# Calculated ionisation energy, electron affinity and minimum direct gap of films with (110) faces

The table lists 19 films with (110) faces. For each, it gives the ionisation energy, electron affinity and minimum direct gap. The values were calculated with HSEsol in VASP 6.6.1. A prior relaxation with PBEsol supplied the crystal structures.

```
crystal,crystal structure,film,ionisation energy (eV),electron affinity (eV),minimum direct gap (eV)
In2AsN(110),–,"9 Å, N at the surface",5.31,5.1,0.2
GaN(110),–,"8 Å, Ga at the surface",5.09,4.9,0.4
Ga2BiSb(110),–,"9 Å, Sb at the surface",4.77,4.1,0.7
TlCuSe2(110),I-42d,6.2 Å,5.57,4.7,0.9
HgTe(110),zinc blende,11.5 Å,5.30,4.3,1.0
Hg2TeSe(110),Pmc2_1,7.8 Å,5.59,4.4,1.2
ZnSnSb2(110),I-42d,4.4 Å,5.22,4.2,1.3
InAs(110),–,"9 Å, As at the surface",5.35,3.9,1.5
PbSe(110),rock salt,8.6 Å,5.12,3.5,1.6
BaTe(110),rock salt,19.7 Å,4.48,2.6,1.9
PbS(110),rock salt,8.3 Å,5.10,3.2,1.9
InP(110),zinc blende,8.3 Å,5.69,3.8,2.0
AgBr(110),–,"14 Å, Ag at the surface",6.27,4.4,2.0
ScAlN2(110),P4/mmm,4.3 Å,4.21,2.1,2.1
ZnSe(110),zinc blende,17.9 Å,6.36,3.7,2.6
SiGe(110),zinc blende,"3.9 Å, H-capped",5.47,2.6,2.9
SiS2(110),I-42d,9.7 Å,7.48,4.0,3.4
CaCl2(110),fluorite,7.0 Å,6.90,1.4,5.5
NaCl(110),rock salt,4.0 Å,7.49,1.7,5.8
```

The minimum direct gap was largest for NaCl(110) (5.8 eV) and smallest for In2AsN(110) (0.2 eV). A larger electron affinity generally went with a smaller minimum direct gap. This was a tendency, not a strict rule. The tendency failed for SiS2(110) and BaTe(110). SiS2(110) had a larger electron affinity (4.0 eV against 2.6 eV). But its minimum direct gap of 3.4 eV was larger than the 1.9 eV of BaTe(110).